### Notes on maximum shift of a host atom and maximum gap near the Fermi level in point defects in crystals that contain cadmium

Table of maximum shift of a host atom and maximum gap near the Fermi level, calculated with PBEsol in VASP 6.6.1, covering 13 point defects in crystals that contain cadmium.

```
crystal	crystal structure	defect	max. shift of a host atom (Å)	max. gap near the Fermi level (eV)
CdPbTe2	R-3m	Pb vacancy, cell of 27 atoms	0.094	0.2
MgCd2AsP	P3m1	Cd vacancy (next to 3 As, 3 Cd and 1 P), cell of 29 atoms	0.263	0.2
Mg2ZnCdTe4	P3m1	Cd vacancy, cell of 31 atoms	0.331	1.2
Cd2SeS	P-4m2	S-on-Se antisite, +1.5% biaxial strain in the (001) plane, cell of 32 atoms	0.086	0.7
ZnCdRh4O8	F-43m	O vacancy (next to 1 Cd and 3 Rh), cell of 27 atoms	0.623	0.5
ZnCdTe2	I-42d	Cd vacancy, cell of 31 atoms	0.242	1.0
MgGa3InCdO8	R3m	In-on-Ga antisite, cell of 28 atoms	0.147	1.9
CdZnS2	R3m	Cd vacancy (site 2 of 2), cell of 31 atoms	0.228	1.4
Mg2ZnCd2Te5	Cm	Zn-on-Cd antisite (site 1 of 2), cell of 30 atoms	0.159	1.3
CdHgPI	Pmm2	I vacancy, cell of 31 atoms	0.298	0.9
Al2CdS4	I-4	S vacancy, cell of 34 atoms	0.810	2.2
Rb2CdCl4	I4/mmm	Cd vacancy, cell of 34 atoms	0.210	3.4
MgCd4Te4Se	Cm	Kr interstitial, cell of 31 atoms	1.707	0.8
```

Sorting by maximum gap near the Fermi level does not put the maximum shift of a host atom in any recognisable order.